We ran PBE calculations in VASP 6.6.1 for 9 crystals of space group C222 and report their density, mean nearest-neighbour distance and formation energy in the following table.

| crystal | density (g/cm³) | mean nearest-neighbour distance (Å) | formation energy (eV/atom) |
|---|---|---|---|
| ZrHfW2O8 | 8.16 | 2.0207 | −2.481 |
| ZrTaNb2Si8 | 6.23 | 2.5832 | −0.515 |
| ZrTaV2Si8 | 5.79 | 2.5422 | −0.422 |
| TiSn3O8 | 5.39 | 2.0218 | −1.942 |
| Al8CuAg3 | 4.86 | 2.6345 | −0.011 |
| In6P5N | 4.86 | 2.4344 | −0.124 |
| Ti2NbSi6 | 4.59 | 2.5726 | −0.560 |
| Ga6P5N | 4.26 | 2.2361 | −0.342 |
| Al6P5N | 2.45 | 2.2072 | −0.653 |

As a rule, the mean nearest-neighbour distance tends to be larger where the formation energy is higher. An example that does not fit is In6P5N, whose formation energy (−0.124 eV/atom) is higher than that of ZrTaNb2Si8 (−0.515 eV/atom), although its mean nearest-neighbour distance (2.4344 Å) is smaller than that of ZrTaNb2Si8 (2.5832 Å). At the top of the range in mean nearest-neighbour distance sits Al8CuAg3 with 2.6345 Å, and at the bottom ZrHfW2O8 with 2.0207 Å.